# Formation energy, elastic constant C44 and elastic constant C12 across a set of crystals that contain magnesium

The table below gives the formation energy, elastic constant C44 and elastic constant C12 of 13 crystals that contain magnesium, calculated with MACE-MPA-0 in MACE 0.3.16.

| crystal | structure | formation energy (eV/atom) | C44 (GPa) | C12 (GPa) |
|---|---|---|---|---|
| MgAs2O6 | P4_2/mnm | −1.654 | 113.1 | 119.04 |
| Lu2MgHfO6 | R3 | −3.578 | 76.1 | 124.74 |
| Sr2MgNb2PbO9 | P-3m1 | −2.742 | 66.0 | 87.32 |
| MgPbO3 | R3c | −1.757 | 64.4 | 93.50 |
| Ba2Li2Mg2O5 | P-3m1 | −2.257 | 63.9 | 80.90 |
| MgPbS2 | R-3m | −0.932 | 40.6 | 39.50 |
| MgSnPbSe3 | P3m1 | −0.712 | 32.9 | 32.84 |
| Mg6ZnS7 | I-4m2 | −1.330 | 29.1 | 30.99 |
| MgZn2CdTe4 | P-4m2 | −0.582 | 21.0 | 18.25 |
| MgCu5O6 | P3m1 | −0.922 | 18.0 | 134.50 |
| BaMg4 | I4/mmm | 0.012 | 14.9 | 22.68 |
| MgHgTeSe | P3m1 | −0.602 | 13.6 | 33.07 |
| BaMgPCl | P4/nmm | −1.326 | 9.3 | 63.56 |

Of all the crystals listed, BaMg4 has the highest formation energy (0.012 eV/atom) and Lu2MgHfO6 the lowest (−3.578 eV/atom). Compare elastic constant C44 and formation energy and you find that the higher the elastic constant C44, the lower the formation energy, in most but not all cases. The tendency does not hold everywhere. Take MgZn2CdTe4 and BaMgPCl: MgZn2CdTe4 has the higher elastic constant C44, 21.0 GPa against 9.3 GPa, but its formation energy of −0.582 eV/atom is higher than the −1.326 eV/atom of BaMgPCl. It helps to group the crystals. Those that contain oxygen, 6 in all, have a mean formation energy of −2.152 eV/atom, while the others come to −0.782 eV/atom.